### Mean nearest-neighbour distance and density of crystals of space group Pmmm

For 9 crystals of space group Pmmm, the table gives the mean nearest-neighbour distance and density as obtained from SevenNet-0 calculations carried out with SevenNet.

```
crystal     mean nearest-neighbour distance (Å)  density (g/cm³)
Sn3Pb3Te5S                                3.152             6.92
TaW2Mo                                    2.774            16.19
MnFePd5Pt                                 2.714            11.64
MnCoNiPt                                  2.599            12.22
MnCoNi5Ir                                 2.475            10.81
Y2ScInN4                                  2.360             5.96
HfTiTaNbB8                                1.989             8.79
NbWO5                                     1.957             5.94
Si3GeO8                                   1.800             4.66
```

On the whole, the density is higher where the mean nearest-neighbour distance is larger. The trend does not hold for Sn3Pb3Te5S and MnCoNiPt. With 3.152 Å, Sn3Pb3Te5S has the larger mean nearest-neighbour distance (against 2.599 Å for MnCoNiPt), but its density is lower: 6.92 g/cm³ against 12.22 g/cm³. The 3 crystals that contain manganese have a mean density of 11.56 g/cm³, compared with 8.08 g/cm³ for the rest.